**Calculated density, density of states near the Fermi level and mean nearest-neighbour distance, crystals that contain platinum**

The density, density of states near the Fermi level and mean nearest-neighbour distance given here for 7 crystals that contain platinum came from LDA calculations run in Quantum ESPRESSO. Unlike the other columns, the mean atomic mass came directly from the formula of each crystal.

```
crystal               density (g/cm³)  DOS within 0.2 eV of the Fermi level (states/eV per atom)  mean atomic mass (u)  mean nearest-neighbour distance (Å)
LiAlPtSn (F-43m)                  9.3                                                        0.2                    87                               2.7248
In2Pt (antifluorite)             11.3                                                        0.4                   142                               2.7299
Cd4Pt (Ccce)                      9.7                                                        0.4                   129                               2.6934
CuPt (P4mm)                      16.7                                                        0.8                   129                               2.5385
PtWMo2 (P4/mmm)                  15.9                                                        0.8                   143                               2.7543
Cu2PdPtO4 (P2/m)                  9.7                                                        0.7                    62                               1.9260
Pt2TeSeS2 (P3m1)                  9.4                                                        0.6                   110                               2.4901
```

A higher mean atomic mass tended to go with a larger mean nearest-neighbour distance in this table. CuPt and LiAlPtSn did not fit this. The mean atomic mass of CuPt was higher (129 u against 87 u), but its mean nearest-neighbour distance, 2.5385 Å, was smaller than the 2.7248 Å of LiAlPtSn. At the two ends of the range of mean nearest-neighbour distance stood PtWMo2 with 2.7543 Å and Cu2PdPtO4 with 1.9260 Å.